Survey of gap between filled and empty levels and outward shift of the neighbours across point defects in crystals that contain mercury

Calculations with PBEsol in the unnamed code give the gap between filled and empty levels and outward shift of the neighbours of 13 point defects in crystals that contain mercury. The table collects the results.

| crystal | crystal structure | defect | gap between filled and empty levels (eV) | mean outward shift of neighbours (Å) |
|---|---|---|---|---|
| CuAgHgGeTe4 | I-4 | Ag vacancy, cell of 31 atoms | 0.00 | -0.23 |
| ZnHg2Te3 | Cm | Zn vacancy (site 2 of 2), cell of 23 atoms | 0.00 | -0.17 |
| Zn3CdHg3Te7 | R3m | Hg-on-Zn antisite (site 2 of 3), cell of 42 atoms | 0.00 | 0.15 |
| Cu6Hg3As4S12 | R3 | As vacancy (site 2 of 2), cell of 24 atoms | 0.00 | -0.09 |
| ZnHg3Te2Se2 | Cm | Hg vacancy (next to 1 Se and 3 Te), cell of 31 atoms | 0.00 | -0.37 |
| ZnCdHg2Te4 | I-4 | Cd-on-Zn antisite, cell of 32 atoms | 0.02 | 0.14 |
| Zn2HgTe2Se | Cm | Se-on-Hg antisite, +4.5% biaxial strain in the (10-10) plane, cell of 24 atoms | 0.14 | 0.00 |
| Zn3Hg2Se5 | Imm2 | Zn-on-Hg antisite, cell of 30 atoms | 0.24 | -0.17 |
| Zn3Hg2S5 | R3m | Hg-on-Zn antisite (site 2 of 3), cell of 30 atoms | 0.28 | 0.17 |
| Zn2CdHg2Te5 | Imm2 | Te vacancy (next to 4 Zn), cell of 29 atoms | 0.61 | -0.07 |
| ZnHg3Se2S2 | Pmm2 | Se vacancy, cell of 31 atoms | 0.62 | -0.11 |
| Zn2CdHg3Se3S3 | P31m | S vacancy (next to 1 Cd and 3 Hg), cell of 35 atoms | 0.81 | -0.35 |
| CdHgS2 | R3m | S vacancy (next to 1 Cd and 3 Hg), cell of 27 atoms | 1.10 | -0.34 |

Consider the 5 crystals that contain sulfur. Their mean gap between filled and empty levels is 0.56 eV. The remaining crystals average 0.13 eV. The table gives no sign of a clear link between the outward shift of the neighbours and the gap between filled and empty levels.